# Worked example: densities of states near the Fermi level of crystals that contain niobium

For 8 crystals that contain niobium, the densities of states near the Fermi level are given in the following table. The values were obtained from calculations with PBEsol in PySCF 2.15.1. The structures were not relaxed in these calculations. They had already been relaxed with PBE+D3(BJ). No calculation is needed for the mean atomic mass, since it follows from the formula of each crystal.

| crystal | structure | mean atomic mass (u) | DOS within 0.2 eV of the Fermi level (states/eV per atom) |
|---|---|---|---|
| NbS2 | R-3m | 52.34 | 0.56 |
| NbSnS4 | P2/m | 56.64 | 0.43 |
| NbSn2S6 | P-3m1 | 58.08 | 0.26 |
| Nb2SeS3 | P3m1 | 60.16 | 0.87 |
| NbSe2 | R3m | 83.62 | 0.84 |
| NbBiAs2Cl2 | P-6m2 | 87.11 | 0.54 |
| HfNbSe4 | P2/m | 97.88 | 0.41 |
| NbPt2Te4S2 | P3m1 | 117.51 | 0.56 |

The density of states near the Fermi level ranges from 0.26 states/eV per atom for NbSn2S6 to 0.87 states/eV per atom for Nb2SeS3. If the density of states near the Fermi level and the mean atomic mass of the crystals are compared, no clear pattern is found. For the 3 crystals that contain selenium, the density of states near the Fermi level averages 0.71 states/eV per atom. The remaining crystals average 0.47 states/eV per atom.